Table of work function and density of states near the Fermi level for films with (110) faces

For this part of the report, 14 films with (110) faces were calculated with optB88-vdW in VASP 6.6.1, and their work function and density of states near the Fermi level are given in the table. All crystals had first been relaxed with PBEsol, and these structures were then used for the calculations.

| crystal | crystal structure | film | work function (eV) | DOS within 0.2 eV of the Fermi level (states/eV per atom) |
|---|---|---|---|---|
| NiAuPd2(110) | – | 8 Å, Au at the surface | 5.5 | 1.340 |
| BeNi(110) | – | 11 Å, Be at the surface | 5.4 | 0.406 |
| CoSi2(110) | – | 9 Å, Si at the surface | 5.1 | 0.540 |
| NiPtSiGe(110) | P4mm | 9.4 Å | 4.9 | 0.252 |
| GaCoAgAu(110) | P4mm | 8.2 Å | 4.9 | 0.749 |
| TiSiGe(110) | F222 | 6.3 Å | 4.8 | 0.484 |
| MnBe2Co(110) | Heusler | 3.7 Å | 4.8 | 0.617 |
| ZnBe2Ni3(110) | – | 11 Å, Zn at the surface | 4.7 | 0.316 |
| AlWAs(110) | I4mm | 11.6 Å | 4.3 | 0.606 |
| TaC(110) | rock salt | 9.4 Å | 4.3 | 0.396 |
| Li2GaAu(110) | F-43m | 8.7 Å | 4.1 | 0.305 |
| TiBe2Ni3(110) | – | 11 Å, Ti at the surface | 3.8 | 0.736 |
| Ti(110) | fcc | 22.9 Å | 3.6 | 1.644 |
| HfTaC2(110) | P4/mmm | 6.8 Å | 3.5 | 0.273 |

The highest density of states near the Fermi level in the table was found for Ti(110), at 1.644 states/eV per atom, while the lowest density of states near the Fermi level was that of NiPtSiGe(110), at 0.252 states/eV per atom. I looked for a link between density of states near the Fermi level and work function but found none that was clear in these data.